## Films with (100) faces, calculated density of states near the Fermi level and work function

Listed below are the density of states near the Fermi level and work function of 9 films with (100) faces. All values were obtained from calculations with HSE06 in the unnamed plane-wave code. Prior to these calculations, all structures were relaxed with r2SCAN.

```
crystal         crystal structure    film  DOS within 0.2 eV of the Fermi level (states/eV per atom)  work function (eV)
Ta8W(100)                  I4/mmm   9.8 Å                                                        0.7               3.799
Ta4W(100)                    I4/m   7.3 Å                                                        0.7               4.076
RuSn2(100)                 I4/mcm  12.7 Å                                                        0.5               4.314
Ni4Mo(100)                   I4/m  11.3 Å                                                        0.5               4.722
CaNiGe(100)                P4/nmm  12.4 Å                                                        0.5               3.282
Al3Ru4Mo(100)              I4/mmm   8.5 Å                                                        0.5               4.824
La4InTe3(100)              I4/mmm   6.4 Å                                                        0.4               3.185
BaMgAgGe2(100)              I-4m2   6.8 Å                                                        0.4               3.512
NbAl5Ni2(100)              I4/mmm   7.9 Å                                                        0.3               4.380
```

In this set, the work function is largest for Al3Ru4Mo(100) and smallest for La4InTe3(100), with values of 4.824 eV and 3.185 eV. No consistent connection is found between the density of states near the Fermi level and the work function of the crystals listed.